This table covers 16 films that contain titanium. For each crystal it gives the work function and mean nearest-neighbour distance. The values come from calculations with PBE in CP2K 2026.2.

| crystal | crystal structure | film | work function (eV) | mean nearest-neighbour distance (Å) |
|---|---|---|---|---|
| Ti2Zn(001) | I4/mmm | 10.7 Å | 3.575 | 2.743 |
| HfTi2Si3(100) | – | 11 Å, Hf at the surface | 3.640 | 2.680 |
| TiPt(100) | – | 9 Å, Pt at the surface | 4.307 | 2.680 |
| ZrTi2Si3(100) | – | 11 Å, Zr at the surface | 3.591 | 2.678 |
| Ti2TaSi3(100) | – | 11 Å, Ta at the surface | 4.071 | 2.645 |
| TiRh2W(110) | P4/mmm | 9.8 Å | 4.244 | 2.631 |
| TiCu(001) | P4/nmm | 17.8 Å | 3.607 | 2.609 |
| HfTiSi3Ge(100) | – | 9 Å, Ge at the surface | 4.094 | 2.578 |
| Zr2HfTiSi4(100) | – | 7 Å, Hf at the surface | 3.618 | 2.526 |
| HfTiSi2(010) | P2_1/m | 7.3 Å | 3.792 | 2.504 |
| Zr2TiCoSi4(100) | – | 7 Å, Co at the surface | 4.136 | 2.457 |
| LuTiN2(110) | P4/mmm | 6.7 Å | 2.247 | 2.162 |
| ZrTiN2(110) | P4/mmm | 4.5 Å | 2.302 | 2.126 |
| TiC(001) | rock salt | 8.6 Å | 4.426 | 2.121 |
| Ti2N(001) | I4_1/amd | 8.8 Å | 3.458 | 2.063 |
| TiIrO4(010) | P2_1/c | 7.3 Å | 6.079 | 1.914 |

The mean nearest-neighbour distance ranges from 1.914 Å for TiIrO4(010) to 2.743 Å for Ti2Zn(001). In this table the work function and the mean nearest-neighbour distance show no clear relation.